Poisson's ratio and lattice parameter a for a set of crystals of the NiAs type

We calculated the Poisson's ratio and lattice parameter a of 6 crystals of the NiAs type with EAM. The calculations used LAMMPS 22 Jul 2025. The table gives the results.

```
crystal  Poisson's ratio  a (Å)
CoCu              0.3094  2.524
CoPt              0.3706  2.653
FePd              0.3674  2.663
NiPd              0.3655  2.664
CoAg              0.3506  2.728
AgPt              0.3680  2.740
```

The lattice parameter a is largest for AgPt, at 2.740 Å, and smallest for CoCu, at 2.524 Å. In this table, Poisson's ratio and lattice parameter a show no clear relation.